The table below lists the work function, mean nearest-neighbour distance and net spin moment per atom of 14 films that contain silver, as calculated with PBEsol in VASP 6.6.1.

| crystal | crystal structure | film | work function (eV) | mean nearest-neighbour distance (Å) | net moment per atom (μB) |
|---|---|---|---|---|---|
| Co2Ag(110) | I4/mmm | 3.8 Å | 4.817 | 2.3773 | 1.254 |
| AlCo3Ag2(11-20) | – | 8 Å, Al at the surface | 4.316 | 2.3979 | 0.806 |
| CoAg(11-20) | – | 8 Å, Ag at the surface | 4.286 | 2.4341 | 0.832 |
| Al2CoAg(110) | P4mm | 9.0 Å | 4.562 | 2.4659 | 0.092 |
| CoAgIr(100) | Imm2 | 4.0 Å | 4.385 | 2.4841 | 0.882 |
| CoCuAg2(100) | Ama2 | 4.3 Å | 4.710 | 2.4911 | 0.392 |
| AlCoAgRu(110) | – | 8 Å, Ru at the surface | 4.949 | 2.5131 | 0.537 |
| NiAg(110) | CsCl type | 4.2 Å | 4.766 | 2.5314 | 0.236 |
| CrAgTe2(11-20) | P-3m1 | 6.3 Å | 4.792 | 2.6813 | 0.752 |
| CoAg2Sn(110) | F-43m | 6.7 Å | 4.572 | 2.6870 | 0.260 |
| TiAg3(111) | Cu3Au type | 4.7 Å | 4.404 | 2.6911 | 0.347 |
| Ti2ZnAg(110) | P4/mmm | 6.0 Å | 4.150 | 2.7085 | 0.071 |
| MgTi2Ag9(111) | – | 7 Å, Ti at the surface | 4.351 | 2.8725 | 0.306 |
| CeAgSb2(100) | P4/nmm | 8.7 Å | 4.015 | 2.9240 | 0.138 |

Of the crystals listed, Co2Ag(110) has the largest net spin moment per atom, 1.254 μB, and Ti2ZnAg(110) has the smallest net spin moment per atom, 0.071 μB. When the crystals are compared in pairs, the one with the larger net spin moment per atom usually has the smaller mean nearest-neighbour distance. This does not hold for CrAgTe2(11-20) compared with Al2CoAg(110). With a larger net spin moment per atom, 0.752 μB versus 0.092 μB, CrAgTe2(11-20) nonetheless has a larger mean nearest-neighbour distance, 2.6813 Å versus 2.4659 Å. A mean net spin moment per atom of 0.632 μB is obtained for the 8 crystals that contain cobalt, compared with 0.308 μB for the others.